**Table: formation energy and density for crystals of space group P-4m2 that contain carbon**

I calculated the formation energy and density of 13 crystals of space group P-4m2 that contain carbon with PBEsol in SIESTA 5.4.2. The results are in the table.

```
crystal      formation energy (eV/atom)  density (g/cm³)
Al2CS                            −0.576              2.6
Ca3Hf3Sn2C2                      −0.421              7.5
Ca3Hf3Ge2C2                      −0.341              7.1
Ca3Hf3Si2C2                      −0.269              6.4
ZrTaC2                           −0.219              8.3
Ca3Hf3Cd2C2                      −0.112              7.3
TaNbC2                           −0.046              8.9
TiSiC2                           −0.040              3.5
HfSiC2                            0.000              7.3
ZrSiC2                            0.053              4.5
TaSiC2                            0.186              7.8
Ge3C                              0.549              5.5
GeC3                              0.825              5.2
```

I see no clear link between the formation energy and the density here. Of the crystals, 3 contain tantalum. Their mean density is 8.3 g/cm³, that of the others 5.7 g/cm³.